### Crystals that contain antimony: minimum direct gap and basal-plane lattice thermal conductivity at 300 K

For 6 crystals that contain antimony, the minimum direct gap and basal-plane lattice thermal conductivity at 300 K given below were obtained from r2SCAN calculations carried out in the unnamed plane-wave code.

```
crystal     structure  minimum direct gap (eV)  basal-plane lattice thermal conductivity at 300 K (W/(m K))
AlIn4Sb5          R3m                    0.321                                                           14
Ga5SbAsP3         R3m                    0.173                                                           27
Ga4SbAsP2       I-42m                    0.991                                                           31
AlIn2SbP2        P3m1                    0.606                                                           37
Al7Sb3As4         R3m                    0.977                                                           42
B7Sb2As2P3        R3m                    1.531                                                          198
```

With 1.531 eV, B7Sb2As2P3 has the largest minimum direct gap of all entries, whereas the minimum direct gap of Ga5SbAsP3, 0.173 eV, is the smallest. A higher basal-plane lattice thermal conductivity at 300 K is, for most entries, accompanied by a larger minimum direct gap. This does not apply to every pair. Ga5SbAsP3 has a higher basal-plane lattice thermal conductivity at 300 K than AlIn4Sb5 (27 W/(m K) and 14 W/(m K)) and nevertheless a smaller minimum direct gap (0.173 eV and 0.321 eV).